### Computed elastic constant C12, Poisson's ratio and elastic constant C11 for a set of crystals of the CsCl type

The following table collects elastic constant C12, Poisson's ratio and elastic constant C11 for 6 crystals of the CsCl type. These are calculated values, obtained with RPBE using VASP.

```
crystal  C12 (GPa)  Poisson's ratio  C11 (GPa)
AlRu           141           0.2747     306.54
RuSi           131           0.3168     484.30
RuGe           115           0.3501     375.29
TiRu           109           0.2828     396.50
ZnAu            99           0.4182     107.73
ZnCu            97           0.3627     108.49
```

Of all the crystals listed, ZnAu has the highest Poisson's ratio, at 0.4182. The lowest Poisson's ratio belongs to AlRu, at 0.2747. There is a tendency in the table for the elastic constant C12 to be lower where the Poisson's ratio is higher. We should not read too much into this tendency. For RuSi the Poisson's ratio is 0.3168 and for TiRu it is 0.2828, so RuSi has the higher Poisson's ratio. Its elastic constant C12, however, is higher, at 131 GPa against 109 GPa.